## A comparison of mean nearest-neighbour distance, density and formation energy among crystals of the Cu3Au type

The entries of the following table give the mean nearest-neighbour distance, density and formation energy of 8 crystals of the Cu3Au type, as computed with TPSS in VASP.

| crystal | mean nearest-neighbour distance (Å) | density (g/cm³) | formation energy (eV/atom) |
|---|---|---|---|
| VAu3 | 2.8888 | 15.631 | 0.096 |
| Al3In | 2.9765 | 4.358 | 0.156 |
| ZnCd3 | 3.0349 | 8.456 | 0.065 |
| AlIn3 | 3.2294 | 6.475 | 0.126 |
| TiNi3 | 2.5257 | 8.161 | -0.473 |
| MnNi3 | 2.4942 | 8.741 | -0.124 |
| VRu3 | 2.6710 | 10.912 | -0.074 |
| VRh3 | 2.6709 | 11.082 | -0.385 |

The mean nearest-neighbour distance ranges from 2.4942 Å for MnNi3 to 3.2294 Å for AlIn3. Sorting the crystals by mean nearest-neighbour distance reveals a general tendency for the formation energy to be higher where the mean nearest-neighbour distance is larger. Comparing ZnCd3 with VAu3 shows a departure from the tendency: ZnCd3 has the larger mean nearest-neighbour distance (3.0349 Å versus 2.8888 Å) but the lower formation energy (0.065 eV/atom versus 0.096 eV/atom). For VRu3 and VRh3, the mean nearest-neighbour distance takes almost the same value (2.6710 Å and 2.6709 Å), whereas the formation energy clearly does not (-0.074 eV/atom and -0.385 eV/atom).